The table lists the volume per atom and density of 10 crystals of two elements, calculated with SOGGA in VASP. Unlike the other columns, the mean atomic mass is fixed by the formula alone.

| crystal | structure | volume per atom (Å³) | density (g/cm³) | mean atomic mass (u) |
|---|---|---|---|---|
| InSb | zinc blende | 34.3 | 5.7 | 118 |
| MgSe | zinc blende | 26.0 | 3.3 | 52 |
| Ti5Se4 | I4/m | 17.3 | 5.9 | 62 |
| TiCo3 | Cu3Au type | 11.0 | 8.4 | 56 |
| PtRu | P4/nmm | 14.0 | 17.6 | 148 |
| GaSb | zinc blende | 28.2 | 5.6 | 96 |
| TiIr3 | Cu3Au type | 14.0 | 18.6 | 156 |
| TaSi2 | Fddd | 14.2 | 9.2 | 79 |
| GaAs | wurtzite | 22.4 | 5.4 | 72 |
| ZrPt8 | I4/mmm | 15.2 | 20.0 | 184 |

The extremes of volume per atom are 34.3 Å³ for InSb and 11.0 Å³ for TiCo3. The volume per atom and the density tend to move in opposite directions. Where the volume per atom is larger, the density is mostly lower. One exception is ZrPt8 against TiCo3: ZrPt8 has the larger volume per atom (15.2 Å³ against 11.0 Å³), yet its density is higher (20.0 g/cm³ against 8.4 g/cm³). The larger volume per atom of ZrPt8 would lower its density. Its mean atomic mass of 184 u, against 56 u for TiCo3, raises it by more. Density being mean atomic mass divided by volume per atom, ZrPt8 ends up the denser crystal. For the 3 crystals that contain titanium, the mean volume per atom is 14.1 Å³, compared with 22.0 Å³ for the others. TiIr3 and TaSi2 have nearly the same volume per atom (14.0 Å³ and 14.2 Å³) but clearly different densities (18.6 g/cm³ and 9.2 g/cm³).